We calculated the volume per atom, bulk modulus, minimum optical phonon frequency and Young's modulus of 9 crystals of three elements with PET-OMat-S, using UPET, and list them in the table.

```
crystal	structure	volume per atom (Å³)	bulk modulus (GPa)	min. optical phonon at Γ (cm⁻¹)	Young's modulus (GPa)
Li2InAg	F-43m	17.915	41.09	116	49.50
CdCuS2	R3m	21.507	61.95	52	40.49
SrVAs2	I4/mmm	22.008	64.47	-148	89.98
ScZn3Ag4	Im-3m	17.412	76.79	-27	37.82
In2Ag3Au3	P-6m2	18.895	88.77	35	57.23
Co3PdSi8	C2/m	13.569	143.47	78	117.89
CoPd2Pt	P2/m	14.455	169.71	58	184.40
TiNbN2	P3m1	12.829	208.84	125	104.98
B2PN	P-4m2	8.771	225.15	399	454.55
```

The volume per atom ranges from 8.771 Å³ for B2PN up to 22.008 Å³ for SrVAs2. The bulk modulus and the volume per atom largely run against each other: a higher bulk modulus usually comes with a smaller volume per atom. SrVAs2 and Li2InAg provide a counterexample. The bulk modulus of SrVAs2 is higher (64.47 GPa against 41.09 GPa), but the volume per atom of SrVAs2 is larger (22.008 Å³ against 17.915 Å³).

When reading the phonon frequencies below, treat each negative number as an imaginary frequency. Its presence means that the structure is not stable in this form.